# Calculated density and transverse speed of sound across crystals that contain zinc

This table gathers 17 crystals that contain zinc and gives the density and transverse speed of sound of each, as Stillinger-Weber predicts them in LAMMPS 22 Jul 2025.

\begin{tabular}{lrr}
\hline
crystal & density (g/cm³) & transverse speed of sound (km/s) \\
\hline
Zn3CdSeS3 (Amm2) & 4.60 & 2.813 \\
Zn6Cd6TeSe2S9 (P31m) & 4.85 & 2.774 \\
Zn5TeSe4 (R3m) & 5.33 & 2.431 \\
Zn5Hg2TeS6 (R3m) & 5.50 & 2.418 \\
ZnCd3Se4 (Pc) & 5.65 & 2.354 \\
Zn2CdSe3 (P3m1) & 5.47 & 2.332 \\
ZnCd3Te2S2 (Cmm2) & 5.40 & 2.269 \\
Zn3CdTe2Se2 (Fmm2) & 5.58 & 2.267 \\
Zn3Cd2Te3Se2 (Cm) & 5.70 & 2.119 \\
ZnCd3Te2Se2 (P3m1) & 5.77 & 2.049 \\
Zn2CdHgSe4 (R3m) & 6.26 & 2.042 \\
ZnCd2Te2Se (Imm2) & 5.77 & 2.015 \\
Zn3Cd3Te5Se (P3m1) & 5.77 & 1.954 \\
ZnCd3Te4 (P3m1) & 5.84 & 1.851 \\
ZnHgSe2 (Pna2\_1) & 6.95 & 1.806 \\
ZnHg3Te2Se2 (Cm) & 7.64 & 1.534 \\
ZnHg2Te2S (Imm2) & 7.31 & 1.516 \\
\hline
\end{tabular}

The highest transverse speed of sound belongs to Zn3CdSeS3 (2.813 km/s) and the lowest to ZnHg2Te2S (1.516 km/s). Where the density is higher, the transverse speed of sound tends to be lower. The trend does not hold for Zn5Hg2TeS6 and ZnCd3Te2S2. The density of Zn5Hg2TeS6 (5.50 g/cm³) exceeds that of ZnCd3Te2S2 (5.40 g/cm³), while the transverse speed of sound of Zn5Hg2TeS6 (2.418 km/s) is higher than the 2.269 km/s of ZnCd3Te2S2. Another exception involves Zn2CdHgSe4 and Zn3Cd3Te5Se. The density of Zn2CdHgSe4 is higher, at 6.26 g/cm³ compared with 5.77 g/cm³, but its transverse speed of sound is higher: 2.042 km/s versus 1.954 km/s. Among the crystals, 5 contain mercury. Their mean transverse speed of sound is 1.863 km/s, against 2.269 km/s for all the others.